**Calculated mean nearest-neighbour distance, formation energy and density for crystals of space group I4/mmm**

For 13 crystals of space group I4/mmm, the mean nearest-neighbour distance, formation energy and density were computed at the MACE-MPA-0 level with MACE. The values are given in the table. The mean atomic mass in the table was obtained directly from the formula and not from the calculations.

| crystal | mean nearest-neighbour distance (Å) | formation energy (eV/atom) | mean atomic mass (u) | density (g/cm³) |
|---|---|---|---|---|
| Ba4NbRuPb2O12 | 2.237 | -2.1604 | 67.48 | 7.2 |
| BaSrZrSnO6 | 2.251 | -2.8484 | 53.09 | 6.0 |
| Fe2CoNi2 | 2.442 | 0.0087 | 57.60 | 8.3 |
| Al2Fe | 2.466 | -0.3460 | 36.60 | 4.9 |
| EuNi2As2 | 2.534 | -0.7364 | 83.84 | 8.2 |
| Fe12Pt2SiGe | 2.549 | -0.1148 | 72.56 | 9.7 |
| La2SbO2 | 2.621 | -2.8402 | 86.32 | 6.3 |
| TaCr2W2 | 2.644 | 0.0485 | 130.52 | 14.6 |
| SrCu2Ge2 | 2.665 | -0.3712 | 71.99 | 6.3 |
| Fe2Au3 | 2.744 | 0.1410 | 140.52 | 14.8 |
| Ti2Sb | 2.766 | -0.4805 | 72.50 | 6.5 |
| Pb4Sb2O | 2.776 | -0.2662 | 155.47 | 8.9 |
| BaIn4 | 3.111 | -0.3690 | 119.32 | 6.4 |

In general, a higher mean atomic mass went together with a larger mean nearest-neighbour distance, although not in every case. Against this tendency, the mean atomic mass of Ba4NbRuPb2O12 (67.48 u) exceeded that of Al2Fe (36.60 u), while the mean nearest-neighbour distance of Ba4NbRuPb2O12, at 2.237 Å, was smaller than that of Al2Fe, at 2.466 Å. The largest mean nearest-neighbour distance in the table was found for BaIn4, at 3.111 Å, and the smallest for Ba4NbRuPb2O12, at 2.237 Å.